# Crystals of space group P6_3/mmc that contain boron and their calculated elastic constant C11, elastic constant C12, volume per atom and transverse speed of sound

Listed here are 13 crystals of space group P6_3/mmc that contain boron together with their elastic constant C11, elastic constant C12, volume per atom and transverse speed of sound, which were computed with PBEsol using the unnamed plane-wave code. Calculations of this kind do not show whether all of these crystals can actually be made, and some of them exist only on paper.

| crystal | C11 (GPa) | C12 (GPa) | volume per atom (Å³) | transverse speed of sound (km/s) |
|---|---|---|---|---|
| OsB2 | 487.56 | 184 | 8.94 | 3.9 |
| WB2 | 609.39 | 161 | 9.06 | 4.3 |
| MoB2 | 594.55 | 145 | 9.01 | 5.7 |
| Zr2RuB | 185.06 | 137 | 15.96 | 2.4 |
| CrB2 | 611.18 | 135 | 7.67 | 6.8 |
| TaB2 | 583.62 | 130 | 9.63 | 4.6 |
| VB2 | 577.95 | 112 | 8.18 | 7.0 |
| Ti2AlB | 210.45 | 83 | 14.72 | 4.5 |
| Ti2InB | 216.48 | 77 | 15.80 | 3.5 |
| Pb3BPO3 | 136.54 | 64 | 17.80 | 1.7 |
| Ca3BPO3 | 165.66 | 46 | 16.09 | 4.1 |
| Sr3BPO3 | 143.54 | 39 | 18.63 | 3.2 |
| Ba3BPO3 | 116.90 | 38 | 21.63 | 2.5 |

There is a general tendency for the volume per atom to be smaller in crystals whose transverse speed of sound is higher. This is not without exceptions. TaB2, whose transverse speed of sound of 4.6 km/s is higher than that of OsB2 (3.9 km/s), has a volume per atom of 9.63 Å³, which is larger than the 8.94 Å³ of OsB2. Among the entries, VB2 has the highest transverse speed of sound at 7.0 km/s, while Pb3BPO3 has the lowest, at 1.7 km/s. In the series CrB2 6.8 km/s, MoB2 5.7 km/s, WB2 4.3 km/s, each step down the group brings a decrease in the transverse speed of sound. Taken separately, the 4 crystals that contain oxygen average 2.9 km/s in transverse speed of sound, and the rest average 4.7 km/s.